Gap between filled and empty levels and maximum atomic spin moment for a set of point defects in crystals that contain zinc

Below are gap between filled and empty levels and maximum atomic spin moment for 6 point defects in crystals that contain zinc, as obtained from calculations with HSE03 in VASP. Relaxation of the structures had been done separately with PBE.

| crystal | crystal structure | defect | gap between filled and empty levels (eV) | max. spin moment of an atom (μB) |
|---|---|---|---|---|
| MgZnO2 | R3m | Ni-doped, cell of 28 atoms | 2.618 | 1.7 |
| Li4ZnH3N3 | Imm2 | 8.33% C | 1.078 | 0.4 |
| CsLaZnTe3 | Cmcm | La vacancy, cell of 35 atoms | 0.000 | 0.4 |
| ZnS | wurtzite | Zn vacancy, −0.5% biaxial strain in the (0001) plane, cell of 35 atoms | 0.000 | 0.2 |
| Mg3ZnO4 | P4/mmm | P-doped, +1.6% biaxial strain in the (001) plane, cell of 32 atoms | 0.227 | 0.2 |
| ZnTe | wurtzite | In-doped, +0.8% biaxial strain in the (0001) plane, cell of 36 atoms | 0.000 | 0.2 |

Crystals with a larger maximum atomic spin moment tend to have a larger gap between filled and empty levels as well. The La vacancy in CsLaZnTe3 and P-doped Mg3ZnO4 do not follow this tendency. The La vacancy in CsLaZnTe3 has the larger maximum atomic spin moment (0.4 μB against 0.2 μB), but its gap between filled and empty levels is smaller (0.000 eV against 0.227 eV).